## Outward shift of the neighbours and maximum shift of a host atom across arsenic vacancies in crystals that contain arsenic

We worked through 7 arsenic vacancies in crystals that contain arsenic in tblite, computing the outward shift of the neighbours and maximum shift of a host atom of each with GFN1-xTB, and the results went into the table below.

| crystal | crystal structure | defect | mean outward shift of neighbours (Å) | max. shift of a host atom (Å) |
|---|---|---|---|---|
| GaAlAs2 | Cm | As vacancy (site 1 of 8), cell of 31 atoms | -0.28 | 0.746 |
| AlGa2As3 | Pm | As vacancy (site 5 of 6), cell of 23 atoms | -0.25 | 0.735 |
| Al5GaAs6 | Cm | As vacancy (site 4 of 6), cell of 35 atoms | -0.32 | 0.732 |
| Al5GaAs5P | Pm | As vacancy (site 2 of 5), cell of 23 atoms | -0.34 | 0.685 |
| Ga2InAs3 | Imm2 | As vacancy (next to 2 Ga and 2 In), cell of 29 atoms | -0.52 | 0.685 |
| GaAs | I-4m2 | As vacancy, −3% biaxial strain in the (001) plane, cell of 31 atoms | -0.47 | 0.623 |
| In4AsN3 | P-43m | As vacancy, cell of 31 atoms | -0.44 | 0.439 |

Crystals whose outward shift of the neighbours was larger usually had a maximum shift of a host atom that was larger as well, with some exceptions. An exception we marked was the As vacancy in In4AsN3. Its outward shift of the neighbours of -0.44 Å was larger than the -0.52 Å of the As vacancy in Ga2InAs3, but its maximum shift of a host atom of 0.439 Å came out smaller than the 0.685 Å of the As vacancy in Ga2InAs3.